# How crystals of four elements differ in minimum direct gap, effective electron mass, mean nearest-neighbour distance and density

None of the values below were measured. The minimum direct gap, effective electron mass, mean nearest-neighbour distance and density of these 10 crystals of four elements were calculated with PBE in SIESTA 5.4.2.

\begin{tabular}{lrrrr}
\hline
crystal & minimum direct gap (eV) & electron mass (mₑ) & mean nearest-neighbour distance (Å) & density (g/cm³) \\
\hline
Hf2TiSiO8 (I-4m2) & 3.648 & 1.7 & 1.797 & 6.62 \\
Si2GeSnO8 (Cmmm) & 1.675 & 0.3 & 1.850 & 5.34 \\
Ga2In2SiO8 (C2/m) & 1.365 & 0.2 & 1.879 & 5.29 \\
Mg4SiSnO8 (P2/m) & 3.135 & 0.3 & 1.978 & 4.24 \\
TiGe2SnO6 (P4/mmm) & 1.821 & 0.3 & 2.111 & 5.33 \\
ZrTiGe2O6 (Fm-3m) & 1.607 & 0.3 & 2.130 & 4.92 \\
SrZr2PbO6 (P4mm) & 3.340 & 0.5 & 2.184 & 6.44 \\
NaNbSO2 (P4/mmm) & 0.859 & 0.2 & 2.248 & 3.80 \\
CsScSO (Pmm2) & 1.298 & 0.5 & 2.377 & 3.48 \\
Sc2GeTe2Se2 (Imm2) & 0.384 & 0.5 & 2.739 & 5.04 \\
\hline
\end{tabular}

By and large, the higher the density, the larger the minimum direct gap. The tendency has exceptions, among them Ga2In2SiO8 and Mg4SiSnO8. Although the density of Ga2In2SiO8 is higher, at 5.29 g/cm³ against 4.24 g/cm³, its minimum direct gap is smaller: 1.365 eV against 3.135 eV. The comparison of Sc2GeTe2Se2 with CsScSO runs against the trend as well. Although Sc2GeTe2Se2 has the higher density (5.04 g/cm³ versus 3.48 g/cm³), the minimum direct gap of Sc2GeTe2Se2, at 0.384 eV, is smaller than the 1.298 eV found for CsScSO. Looking at minimum direct gap alone, Hf2TiSiO8 leads with 3.648 eV, and Sc2GeTe2Se2 trails with 0.384 eV.